For 7 crystals of the WC type, lattice parameter c and elastic constant C12 were computed using PBE in VASP 6.6.1, and the results are collected below. No calculation lies behind the mean atomic mass. It is fixed by the composition in the formula.

| crystal | c (Å) | mean atomic mass (u) | C12 (GPa) |
|---|---|---|---|
| CdAu | 4.593 | 154.7 | 67 |
| HfMn | 4.442 | 116.7 | 91 |
| HfS | 3.446 | 105.3 | 96 |
| MoN | 2.852 | 55.0 | 174 |
| MoC | 2.827 | 54.0 | 202 |
| NbN | 2.881 | 53.5 | 205 |
| ZrN | 2.920 | 52.6 | 141 |

Of all entries, NbN has the highest elastic constant C12 (205 GPa) and CdAu the lowest (67 GPa). Sorting by elastic constant C12 puts the crystals roughly, but not strictly, in order of falling lattice parameter c. NbN and MoN go against this: NbN has the higher elastic constant C12 (205 GPa against 174 GPa), yet its lattice parameter c is larger, 2.881 Å against 2.852 Å. Mean elastic constant C12: 173 GPa for the 3 crystals that contain nitrogen, 114 GPa for all others.